# Results for films that contain lanthanum: electron affinity, ionisation energy and band gap

All values in the table come from HSE06@PBE calculations in GPAW 26.7.0, and they cover the electron affinity, ionisation energy and band gap of 10 films that contain lanthanum. Before these calculations, I relaxed the structures with PBE.

```
crystal,crystal structure,film,electron affinity (eV),ionisation energy (eV),band gap (eV)
LaSO(110),Cmce,8.2 Å,1.368,4.366,3.0
NaLaO2(110),–,"8 Å, La at the surface",1.438,4.427,3.0
LaAgO2(11-20),R-3m,5.8 Å,1.553,5.031,3.5
LaLuO3(11-20),–,"8 Å, La at the surface",1.126,5.467,4.3
Ba2LaTaO6(010),C2/m,6.1 Å,2.049,5.703,3.7
LaBiS3(11-20),P3m1,9.2 Å,2.970,5.712,2.7
LaLuS3(100),P2_1/m,6.9 Å,2.700,6.046,3.3
La2O3(0001),P-3m1,6.2 Å,1.348,6.743,5.4
La2WO6(11-20),R-3,6.4 Å,2.002,6.950,4.9
LaAlO3(100),I4/mcm,10.8 Å,1.844,7.329,5.5
```

Looking at band gap, LaAlO3(100) comes out highest at 5.5 eV and LaBiS3(11-20) lowest at 2.7 eV. There is a tendency for a higher ionisation energy to come with a larger band gap.

Compare LaBiS3(11-20) with LaAgO2(11-20). The ionisation energy of LaBiS3(11-20) is higher (5.712 eV against 5.031 eV), and still its band gap of 2.7 eV is smaller than that of LaAgO2(11-20), which is 3.5 eV. Taking the 3 crystals that contain sulfur, the mean band gap is 3.0 eV, against 4.3 eV for the rest.